# A table of crystals that contain nickel with their longitudinal speed of sound, shear modulus, volume per atom and Debye temperature

The table below listed the longitudinal speed of sound, shear modulus, volume per atom and Debye temperature of 12 crystals that contain nickel, all calculated with EAM in LAMMPS 22 Jul 2025.

```
crystal      structure  longitudinal speed of sound (km/s)  shear modulus (GPa)  volume per atom (Å³)  elastic Debye temperature (K)
Al4NiPt           I422                               3.333                  7.7                 16.08                         149.49
Ta8Ni3Pt          P422                               3.880                 51.7                 16.00                         241.13
Al3Ni       Cu3Au type                               7.423                 67.6                 13.73                         555.25
NiCu2Au           P2/m                               3.507                 28.4                 13.02                         217.94
FeNiPd            Imm2                               4.721                 44.9                 12.63                         310.23
CoNi4PdPt2        Pmmm                               4.548                 58.3                 12.17                         303.30
Co2Ni4Pt3         C2/m                               4.396                 57.6                 11.94                         292.80
CoNi2Pt            R3m                               4.488                 60.9                 11.91                         317.76
Ni3Cu4          I4/mmm                               5.182                 61.5                 11.55                         389.37
Co3Ni4Pt          P2/m                               5.006                 69.3                 11.26                         370.97
CoNi2Cu           C2/m                               5.485                 75.6                 11.17                         433.49
CoNi6Cu         P4/mmm                               5.618                 80.9                 11.04                         449.58
```

In this set, the Debye temperature ranged from 149.49 K for Al4NiPt to 555.25 K for Al3Ni. The table showed a tendency for the Debye temperature to be higher in crystals whose longitudinal speed of sound was higher. Comparing FeNiPd with CoNi2Pt gave a counterexample. The longitudinal speed of sound of FeNiPd, 4.721 km/s, was higher than that of CoNi2Pt, 4.488 km/s, whereas its Debye temperature, 310.23 K, was lower than the 317.76 K found for CoNi2Pt.